Computed values for crystals that contain oxygen: band gaps

The table lists the band gaps of 7 crystals that contain oxygen. The values were calculated with PBEsol in FLEUR MaX-R8.1. Structure relaxation was done earlier, with r2SCAN. Unlike the other values, the mean atomic mass follows directly from the formula. The band gaps from PBEsol are usually smaller than the measured ones.

| crystal | structure | mean atomic mass (u) | band gap (eV) |
|---|---|---|---|
| La4TeSO4 | Cmmm | 77.9 | 2.279 |
| LuTaO4 | P-4m2 | 70.0 | 2.119 |
| AlGaAu2O4 | R-3m | 69.3 | 0.168 |
| SnO2 | fluorite | 50.2 | 0.146 |
| CaCu2O3 | Pmmn | 35.9 | 0.000 |
| BaMoO3 | cubic perovskite | 56.3 | 0.000 |
| BaNbO3 | cubic perovskite | 55.6 | 0.000 |

Crystals with a higher mean atomic mass mostly have a larger band gap as well. Compare BaMoO3 and SnO2. The mean atomic mass is 56.3 u for BaMoO3 and 50.2 u for SnO2. The band gap is 0.000 eV for BaMoO3 and 0.146 eV for SnO2. So BaMoO3 has the higher mean atomic mass but the smaller band gap. The mean atomic mass of LuTaO4 and AlGaAu2O4 is nearly the same (70.0 u and 69.3 u). Their band gap values, 2.119 eV and 0.168 eV, are clearly apart.